### Survey of lattice parameter a and maximum atomic spin moment across crystals of space group Pm-3m that contain nitrogen

The lattice parameter a and maximum atomic spin moment tabulated here were calculated for 12 crystals of space group Pm-3m that contain nitrogen. The calculations used PBEsol and were run in VASP.

```
crystal  a (Å)  max. spin moment of an atom (μB)
Fe3RhN   3.775                             2.379
Mn3AlN   3.723                             0.943
Hf3VN4   4.425                             1.486
Mn3ZnN   3.731                             1.288
Nd3InN   4.883                             3.124
Ni4N     3.675                             0.640
Cr3PtN   3.793                             0.328
Mn3NCl3  4.829                             4.184
Zr3CrN4  4.484                             2.898
Zr3VN4   4.476                             1.487
Mn3PdN   3.860                             2.783
Ti3VN4   4.176                             0.533
```

In terms of maximum atomic spin moment, Mn3NCl3 (4.184 μB) and Cr3PtN (0.328 μB) mark the two ends of the range. Crystals with a larger lattice parameter a tend, on the whole, to have a larger maximum atomic spin moment as well. Cr3PtN and Mn3AlN illustrate an exception: the lattice parameter a of Cr3PtN (3.793 Å) is larger than that of Mn3AlN (3.723 Å), but the maximum atomic spin moment of Cr3PtN (0.328 μB) is smaller than that of Mn3AlN (0.943 μB).